Computed c-axis phonon-limited resistivity at 300 K and longitudinal speed of sound of some crystals that contain vanadium

Here we compare 10 crystals that contain vanadium by their c-axis phonon-limited resistivity at 300 K and longitudinal speed of sound. The values are not measured but calculated, with PBEsol in the unnamed plane-wave code.

```
crystal	structure	c-axis phonon-limited resistivity at 300 K (μΩ cm)	longitudinal speed of sound (km/s)
TiVCN	P3m1	16.68	9.3
TiVB2	P4/mmm	7.43	8.8
NbVBC	R3m	36.03	8.7
VMoSiC	P3m1	56.03	7.7
TiV2N	P4/nmm	48.90	7.6
V2GeC	R3m	33.12	7.3
Ta2VN3	P-6	20.11	6.7
TaVN	P4/nmm	38.77	6.6
NbVMo2	P4/mmm	4.90	6.2
Ta2VMoC2	P3m1	19.04	6.1
```

In this table, c-axis phonon-limited resistivity at 300 K and longitudinal speed of sound show no clear relation to each other. The highest c-axis phonon-limited resistivity at 300 K in the table belongs to VMoSiC, at 56.03 μΩ cm, and the lowest to NbVMo2, at 4.90 μΩ cm.